Below are the mean nearest-neighbour distance, interlayer binding energy and layer spacing of 11 sheets that contain indium. All values come from calculations with PBE+D3(BJ) in GPAW.

| crystal | form | mean nearest-neighbour distance (Å) | binding energy of the two layers (J/m²) | layer spacing (Å) |
|---|---|---|---|---|
| In2TeSe | parallel, Se over Te | 2.746 | 0.1849 | 9.35 |
| In2Te3 | turned 180°, Te over Te | 2.922 | 0.2205 | 10.90 |
| AlInO3 | turned 180°, O over O | 1.980 | 0.2437 | 7.98 |
| YInCl2 | turned 180°, Cl over In | 2.744 | 0.2533 | 9.03 |
| InS | turned 180°, S over In | 2.530 | 0.2852 | 8.12 |
| GaInS2 | parallel, S over a hollow | 2.447 | 0.2862 | 7.90 |
| In2SeS | turned 180°, S over In | 2.593 | 0.2890 | 8.26 |
| GaInSe2 | parallel, Se over In | 2.571 | 0.3000 | 8.16 |
| In2S3 | turned 180°, S over In | 2.580 | 0.3306 | 8.88 |
| ScInTe2S | turned 180°, S over In | 2.750 | 0.3530 | 9.61 |
| InSbTeSe2 | parallel, Te over a deeper Se | 2.845 | 0.3996 | 9.51 |

Of all entries, InSbTeSe2 shows the highest interlayer binding energy and In2TeSe the lowest, with 0.3996 J/m² and 0.1849 J/m² respectively. Across this set, the mean nearest-neighbour distance does not follow the interlayer binding energy in any clear way.